The formation energy and band gap of crystals of space group Fd-3m that contain nitrogen compared

The formation energy and band gap of 8 crystals of space group Fd-3m that contain nitrogen were calculated with PBE in Quantum ESPRESSO 7.5, and the results are collected in the following table.

```
crystal  formation energy (eV/atom)  band gap (eV)
Zr2CN                        -1.392            0.0
TiNbN2                       -1.381            0.0
Si3N4                        -0.956            3.4
Nb2CN                        -0.844            0.0
ScInN2                       -0.771            1.6
Ge3N4                         0.072            1.9
Sn3N4                         0.232            0.2
Co3N4                         0.398            0.0
```

The band gap decreases steadily through the series Si3N4 3.4 eV, Ge3N4 1.9 eV, Sn3N4 0.2 eV, in which one element descends its group of the periodic table. Sorting the crystals by band gap leaves the formation energy scattered, so within this table the two are not clearly related.